**Table of distance to the site's neighbours, change in volume per atom and maximum gap near the Fermi level for chlorine-doped crystals**

The following table gives calculated values for 7 chlorine-doped crystals: the distance to the site's neighbours, change in volume per atom and maximum gap near the Fermi level, obtained with r2SCAN in the unnamed plane-wave code.

| crystal | crystal structure | defect | mean distance to neighbours (Å) | change in volume (%) | max. gap near the Fermi level (eV) |
|---|---|---|---|---|---|
| AgBr | wurtzite | Cl-doped, cell of 48 atoms | 2.602 | -0.6 | 1.57 |
| Mg2ZnO3 | P-3m1 | Cl-doped, cell of 24 atoms | 2.388 | 8.3 | 3.01 |
| CuInS2 | I-42d | Cl-doped, cell of 32 atoms | 2.759 | 2.3 | 0.24 |
| InBO3 | R-3c | Cl-doped, cell of 40 atoms | 1.852 | 5.3 | 3.03 |
| NaBiS2 | R-3m | Cl-doped, cell of 28 atoms | 3.004 | 2.0 | 1.74 |
| GaN | zinc blende | Cl-doped, cell of 32 atoms | 2.465 | 5.6 | 1.57 |
| Al2O3 | R-3c | Cl-doped, cell of 40 atoms | 2.224 | 5.7 | 6.42 |

There is a general trend in the table. When the maximum gap near the Fermi level is larger, the distance to the site's neighbours is in most cases smaller. The trend does not hold for Cl-doped NaBiS2 and Cl-doped AgBr. Although Cl-doped NaBiS2 has the larger maximum gap near the Fermi level, 1.74 eV compared with 1.57 eV, its distance to the site's neighbours of 3.004 Å is larger than that of Cl-doped AgBr, 2.602 Å. The maximum gap near the Fermi level ranges from 0.24 eV for Cl-doped CuInS2 to 6.42 eV for Cl-doped Al2O3.